# Computed longitudinal speed of sound and bulk modulus, crystals of space group Pnma

The table below lists the longitudinal speed of sound and bulk modulus of 10 crystals of space group Pnma, which we calculate with SevenNet-0 in SevenNet.

```
crystal	longitudinal speed of sound (km/s)	bulk modulus (GPa)
TlPbBr3	1.825	14
NaAgS	3.093	22
LiHgPO4	3.829	66
NaFeAsO4	5.044	67
In2SiO5	5.908	120
LiZnPO4	6.083	94
GaHO2	6.830	139
MgGeO3	7.973	186
ZnSiO3	8.373	225
AlHO2	9.572	157
```

Crystals with a higher longitudinal speed of sound mostly have a higher bulk modulus as well. The tendency does not hold for LiZnPO4 and In2SiO5. With 6.083 km/s against 5.908 km/s, LiZnPO4 has the higher longitudinal speed of sound, yet its bulk modulus (94 GPa) is lower than that of In2SiO5 (120 GPa). For bulk modulus, the values run between 14 GPa for TlPbBr3 and 225 GPa for ZnSiO3.